Table of linear thermal expansion coefficient at 300 K, Grüneisen parameter, mean nearest-neighbour distance and entropy at 298 K, crystals of space group R3m

Below are 8 crystals of space group R3m with their linear thermal expansion coefficient at 300 K, Grüneisen parameter, mean nearest-neighbour distance and entropy at 298 K. Each value was computed in UPET at the PET-OMAD-S level.

| crystal | linear thermal expansion at 300 K (×10⁻⁶/K) | Grüneisen parameter at 300 K | mean nearest-neighbour distance (Å) | entropy at 298 K (J/(K·mol of atoms)) |
|---|---|---|---|---|
| In4AsP3 | 4.6 | 0.6 | 2.55 | 33.6 |
| Al4SbAs2P | 4.8 | 0.6 | 2.45 | 27.7 |
| AlInP2 | 3.7 | 0.5 | 2.41 | 26.9 |
| Si3Ge | 3.4 | 0.5 | 2.36 | 22.8 |
| Si7Ge | 2.6 | 0.4 | 2.36 | 21.4 |
| ScInN2 | 3.9 | 0.7 | 2.10 | 19.8 |
| ScAlN2 | 3.8 | 0.8 | 1.95 | 13.5 |
| AlBAsN | 3.7 | 0.7 | 1.79 | 14.4 |

In most cases, where the entropy at 298 K is higher, the mean nearest-neighbour distance is larger. Not all pairs follow the trend. AlBAsN has a higher entropy at 298 K than ScAlN2 (14.4 J/(K·mol of atoms) vs. 13.5 J/(K·mol of atoms)). Its mean nearest-neighbour distance is smaller, though: 1.79 Å vs. 1.95 Å.